Table of formation energy and band gap for crystals of space group Cm that contain lead

This table gives calculated values of the formation energy and band gap for 12 crystals of space group Cm that contain lead, obtained with PBE in VASP 6.6.1. Whether every crystal listed here can actually be made is not settled by such calculations, and some are known only on paper.

```
crystal       formation energy (eV/atom)  band gap (eV)
Ti2SnPb3O9                         -2.02          2.209
Cs4SnPbSe6                         -0.87          1.071
Zn3CdHgPbSe6                       -0.51          1.026
ZnCdPb3Se5                         -0.50          0.587
Ge9Pb                               0.08          0.000
Si3Ge8Sn2Pb                         0.11          0.000
Si2Ge4SnPb                          0.13          0.000
Ge7Pb3                              0.17          0.000
GeSn2Pb3                            0.18          0.000
Si3Ge8Pb3                           0.18          0.000
Si5GePb2                            0.30          0.000
Si2GePb5                            0.37          0.000
```

The formation energy ranges from -2.02 eV/atom for Ti2SnPb3O9 to 0.37 eV/atom for Si2GePb5. There is a general tendency for the band gap to be smaller where the formation energy is higher. Among the 8 crystals that contain germanium, the formation energy averages 0.19 eV/atom, and among the others it averages -0.97 eV/atom.